We use VASP to calculate, with HSE06, the band gap and maximum atomic spin moment of 6 films that contain manganese. The table collects the results. All structures here are relaxed beforehand with PBEsol.

```
crystal          crystal structure                     film  band gap (eV)  max. spin moment of an atom (μB)
YMnS2(001)                       –  11 Å, Mn at the surface          0.000                             4.426
MnTe2(001)                    Pa-3                    6.3 Å          0.000                             3.996
MnHgTeSe(11-20)               P3m1                    6.6 Å          1.550                             4.484
MnCdTe2(11-20)                P3m1                    6.8 Å          2.084                             4.498
MnTe(11-20)               wurtzite                    4.4 Å          2.472                             4.551
MnWO4(001)                    P2/c                    5.0 Å          4.062                             4.496
```

- Crystals with a larger maximum atomic spin moment mostly have a larger band gap as well.
- Compare MnCdTe2(11-20) and MnWO4(001). The maximum atomic spin moment of MnCdTe2(11-20) is larger, 4.498 μB against 4.496 μB, but its band gap is smaller: 2.084 eV against 4.062 eV.
- For MnHgTeSe(11-20) and MnWO4(001), the maximum atomic spin moment is almost equal at 4.484 μB and 4.496 μB, whereas the band gap comes to 1.550 eV and 4.062 eV.